## Calculated density, mean nearest-neighbour distance and minimum direct gap for crystals of space group R-3m

The following table gives calculated density, mean nearest-neighbour distance and minimum direct gap for 8 crystals of space group R-3m. The calculations used PBE and were carried out with SIESTA 5.4.2. Calculations of this kind do not show whether all of these crystals can be made. Some of them exist only on paper.

| crystal | density (g/cm³) | mean nearest-neighbour distance (Å) | minimum direct gap (eV) |
|---|---|---|---|
| SiGe5N8 | 5.860 | 1.94 | 1.78 |
| MgCdO2 | 5.968 | 2.23 | 1.62 |
| CaCdI2F2 | 3.584 | 2.38 | 2.52 |
| LiBiS2 | 5.310 | 2.77 | 1.41 |
| Li4AsF | 2.467 | 2.19 | 1.28 |
| Pb2SeS | 7.505 | 3.05 | 0.58 |
| Cs4ZrSnI12 | 4.461 | 3.19 | 0.41 |
| Cs4HfSnI12 | 4.641 | 3.19 | 0.39 |

Within the present data, the density gives little indication of the minimum direct gap. Of the crystals listed, Pb2SeS has the highest density (7.505 g/cm³) and Li4AsF the lowest (2.467 g/cm³).